Below are 9 point defects in crystals that contain scandium with their outward shift of the neighbours and defect formation energy, all calculated with PET-OMat-S+D3(BJ) using UPET.

\begin{tabular}{lrrrr}
\hline
crystal & crystal structure & defect & mean outward shift of neighbours (Å) & defect formation energy (eV) \\
\hline
Sc2CdO4 & spinel & Sc vacancy, cell of 27 atoms & 0.248 & 13.4 \\
Y2Sc2AlN5 & R-3m & Sc vacancy, cell of 29 atoms & 0.163 & 9.9 \\
ScAl2InO6 & R3 & In vacancy, cell of 39 atoms & 0.134 & 7.3 \\
YSc2InN4 & R3m & Y vacancy, cell of 31 atoms & 0.118 & 8.4 \\
Y2Sc3N5 & R-3m & N vacancy (site 2 of 3), cell of 29 atoms & 0.098 & 3.6 \\
YSc4N5 & C2/m & N vacancy (next to 4 Sc and 2 Y), cell of 29 atoms & 0.079 & 3.7 \\
Sc4AlN5 & C2/m & N vacancy (next to 1 Al and 5 Sc), cell of 29 atoms & 0.068 & 3.8 \\
Sc3Al2N5 & R-3m & Sc vacancy (site 2 of 2), cell of 39 atoms & 0.067 & 9.2 \\
Sc6GaIn2N9 & P-31m & N vacancy (site 1 of 3), cell of 35 atoms & 0.028 & 2.5 \\
\hline
\end{tabular}

The highest defect formation energy belongs to the Sc vacancy in Sc2CdO4, at 13.4 eV, and the lowest defect formation energy to the N vacancy in Sc6GaIn2N9, at 2.5 eV. Crystals with a higher defect formation energy mostly have a larger outward shift of the neighbours. Compare the Sc vacancy in Sc3Al2N5 and the N vacancy in Y2Sc3N5: the Sc vacancy in Sc3Al2N5 has the higher defect formation energy (9.2 eV, 3.6 eV), but the smaller outward shift of the neighbours (0.067 Å, 0.098 Å). The defects are neutral, and their energies are for atoms exchanged with the pure elements.